Computed effective electron mass and volume per atom for crystals of space group Cm

For 7 crystals of space group Cm, the table gives the effective electron mass and volume per atom as calculated with r2SCAN in the unnamed plane-wave code.

| crystal | electron mass (mₑ) | volume per atom (Å³) |
|---|---|---|
| Y2TiSiO7 | 2.977 | 13.873 |
| AlGa2In3Sb6 | 0.029 | 32.027 |
| Y2ZrSiO7 | 0.511 | 14.614 |
| LaScTa2O8 | 1.506 | 13.395 |
| Y2HfSiO7 | 0.494 | 14.517 |
| CaMg3Se4 | 0.236 | 28.377 |
| Si2Ge2Sn | 0.258 | 23.775 |

Crystals with a larger volume per atom tend to have a smaller effective electron mass. One exception is Y2TiSiO7, whose volume per atom (13.873 Å³) is larger than that of LaScTa2O8 (13.395 Å³) while its effective electron mass (2.977 mₑ) is larger than that of LaScTa2O8 (1.506 mₑ).

In the series Y2TiSiO7 2.977 mₑ, Y2ZrSiO7 0.511 mₑ, Y2HfSiO7 0.494 mₑ, one element moves down its group and the effective electron mass decreases at each step. Among these crystals, Y2TiSiO7 has the largest effective electron mass, at 2.977 mₑ, and AlGa2In3Sb6 the smallest effective electron mass, at 0.029 mₑ.